For 9 crystals of space group P6_3mc that contain arsenic, we calculated the band gap and volume per atom. The calculations used PBE and were carried out in the unnamed plane-wave code. The mean atomic mass is not a computed result. It follows directly from each formula.

| crystal | band gap (eV) | volume per atom (Å³) | mean atomic mass (u) |
|---|---|---|---|
| AlIn2As3 | 0.0 | 27.4 | 80.2 |
| In3SbAs2 | 0.0 | 31.8 | 102.7 |
| GaIn2As3 | 0.0 | 27.7 | 87.4 |
| AlB2As3 | 0.2 | 16.9 | 45.6 |
| Ga3Sb2As | 0.2 | 27.9 | 87.9 |
| BiAs | 0.3 | 34.8 | 142.0 |
| AlGa2As3 | 0.5 | 23.6 | 65.2 |
| Ga3As2P | 0.5 | 22.7 | 65.0 |
| Ga3AsP2 | 0.9 | 21.8 | 57.7 |

Whatever crystal comes next by mean atomic mass also comes next by volume per atom. The two orders are the same. On average, the volume per atom is 22.6 Å³ for the 3 crystals that contain aluminium. For the rest, it is 27.8 Å³. At the top of the volume per atom scale sits BiAs, with 34.8 Å³. At the bottom sits AlB2As3, with 16.9 Å³.